## Electron affinity, minimum direct gap, ionisation energy and surface energy relative to the bulk and H2 across films that contain tin

For 9 films that contain tin, the electron affinity, minimum direct gap, ionisation energy and surface energy relative to the bulk and H2 given here were computed with PBE, using VASP.

\begin{tabular}{lrrrrrr}
\hline
crystal & crystal structure & film & electron affinity (eV) & minimum direct gap (eV) & ionisation energy (eV) & surface energy against bulk and H2 (J/m²) \\
\hline
GeSn(110) & zinc blende & 8.6 Å, H-capped & 4.021 & 0.533 & 4.55 & 0.4 \\
Ge3Sn2(100) & C2/m & 6.2 Å, H-capped & 3.707 & 1.154 & 4.79 & 0.4 \\
Ge4Sn(100) & C2/m & 12.1 Å, H-capped & 4.077 & 0.397 & 4.45 & 0.4 \\
SiGe2Sn(110) & I-42d & 6.3 Å, H-capped & 3.514 & 1.453 & 4.72 & 0.3 \\
Si2Sn(010) & Imm2 & 6.2 Å, H-capped & 3.747 & 1.095 & 4.84 & 0.3 \\
Si3Ge2Sn(100) & Imm2 & 6.1 Å, H-capped & 3.535 & 1.086 & 4.62 & 0.2 \\
Si2GeSn(11-20) & P3m1 & 4.1 Å, H-capped & 2.756 & 3.045 & 5.46 & 0.2 \\
SiSn(100) & Pmm2 & 14.9 Å, H-capped & 3.790 & 0.677 & 4.47 & 0.2 \\
Si3Sn(100) & Pmma & 4.0 Å, H-capped & 3.497 & 1.342 & 4.84 & 0.1 \\
\hline
\end{tabular}

The largest electron affinity in the set belongs to Ge4Sn(100) (4.077 eV), and the smallest belongs to Si2GeSn(11-20) (2.756 eV). The minimum direct gap and the electron affinity largely move against each other, and a smaller electron affinity is found mostly among the crystals whose minimum direct gap is larger. Compare Ge3Sn2(100) with Si3Ge2Sn(100). The former has the larger minimum direct gap, 1.154 eV against 1.086 eV, but its electron affinity is larger, 3.707 eV against 3.535 eV.